### Band gap on the k-point mesh and maximum atomic spin moment of crystals that contain cobalt

This table contains 9 crystals that contain cobalt with their band gap on the k-point mesh and maximum atomic spin moment, calculated with r2SCAN in VASP 6.6.1. All structures had been relaxed beforehand using PBE+U. A gap below 0.1 eV counts as zero.

```
crystal              gap on the k-point mesh (eV)  max. spin moment of an atom (μB)
CsTlCoO2 (Cccm)                               0.0                               2.5
Ba2CoRuO6 (P3m1)                              0.0                               2.9
Ca2Co2O5 (Cc)                                 0.6                               2.9
Mn2CoWO6 (R3)                                 1.2                               4.5
Fe2CoO3 (Immm)                                0.2                               3.6
SrCa2Co2O5 (Immm)                             1.0                               2.5
FeCo2WO6 (P1)                                 0.0                               4.0
CoP2O4 (P4_2/mbc)                             1.3                               2.7
Ba5Cr4CoO14 (P-3m1)                           0.0                               2.7
```

Across the listed crystals, band gap on the k-point mesh and maximum atomic spin moment vary without a clear connection. The data say nothing about whether the crystals can be prepared. Some of them are purely hypothetical.